Here are distance to the site's neighbours and change in volume per atom for 10 tin-doped crystals that contain phosphorus. Every value was calculated with PET-OMat-S, using UPET 0.3.1.

| crystal | crystal structure | defect | mean distance to neighbours (Å) | change in volume (%) |
|---|---|---|---|---|
| AlGaPN | P3m1 | Sn-doped, cell of 32 atoms | 2.20 | 2.38 |
| WP2 | Cmc2_1 | Sn-doped, cell of 36 atoms | 2.44 | 1.82 |
| Zn2PN3 | Cmc2_1 | Sn-doped, cell of 36 atoms | 2.03 | 4.20 |
| Ga2InSb2P | P3m1 | Sn-doped, cell of 24 atoms | 2.67 | −0.52 |
| Al4AsP3 | I-42m | Sn-doped, −0.5% biaxial strain in the (001) plane, cell of 32 atoms | 2.62 | 1.65 |
| Al2PN | P3m1 | Sn-doped, +1% biaxial strain in the (0001) plane, cell of 36 atoms | 2.18 | 1.05 |
| Al5As2P3 | R3m | Sn-doped, cell of 40 atoms | 2.62 | 1.31 |
| In4SbAsP2 | P-42m | Sn-doped, cell of 32 atoms | 2.77 | 0.21 |
| LiPF6 | R-3 | Sn-doped, +3% biaxial strain in the (0001) plane, cell of 32 atoms | 1.99 | 5.34 |
| AlPO4 | I-4 | Sn-doped, cell of 30 atoms | 2.11 | 3.38 |

Sn-doped LiPF6 has the largest change in volume per atom here (5.34 %), and Sn-doped Ga2InSb2P the smallest (−0.52 %). There is a tendency for distance to the site's neighbours and change in volume per atom to move in opposite directions: where the distance to the site's neighbours is larger, the change in volume per atom is usually smaller. Not every crystal follows the trend. For Sn-doped WP2 the distance to the site's neighbours is 2.44 Å, larger than the 2.18 Å of Sn-doped Al2PN, and still its change in volume per atom (1.82 %) is larger than that of Sn-doped Al2PN (1.05 %).